Using SIESTA 5.4.2 at the PBE level, the lattice parameter b and density were worked out for 10 crystals of space group Pm that contain mercury, as the table shows. No calculation was needed for the mean atomic mass, which followed from each formula.

| crystal | mean atomic mass (u) | b (Å) | density (g/cm³) |
|---|---|---|---|
| MgHg3SeS3 | 100.2 | 4.2742 | 6.133 |
| Zn3HgSeS3 | 71.5 | 3.9484 | 5.335 |
| Cd3HgSeS3 | 89.1 | 4.2539 | 5.535 |
| Mg2Hg2TeSe2S | 95.9 | 4.3978 | 5.395 |
| BaSr2Ca3Hg4 | 123.5 | 4.4862 | 6.330 |
| Mg3HgSeS3 | 56.1 | 4.1914 | 3.720 |
| CdHg5Te6 | 156.7 | 4.7347 | 6.963 |
| CdHg5S6 | 109.0 | 4.2583 | 6.642 |
| CdHg5Se6 | 132.4 | 4.4631 | 7.030 |
| Mn3HgSeS3 | 67.6 | 4.1230 | 4.705 |

- The lattice parameter b ranged from 3.9484 Å for Zn3HgSeS3 to 4.7347 Å for CdHg5Te6.
- Where the mean atomic mass was higher, the lattice parameter b was usually larger too.
- Not every pair followed this tendency. Zn3HgSeS3 had the higher mean atomic mass (71.5 u against 56.1 u for Mg3HgSeS3), yet its lattice parameter b was smaller: 3.9484 Å against 4.1914 Å.
- The 7 crystals that contain sulfur had a mean lattice parameter b of 4.2067 Å, the rest one of 4.5613 Å.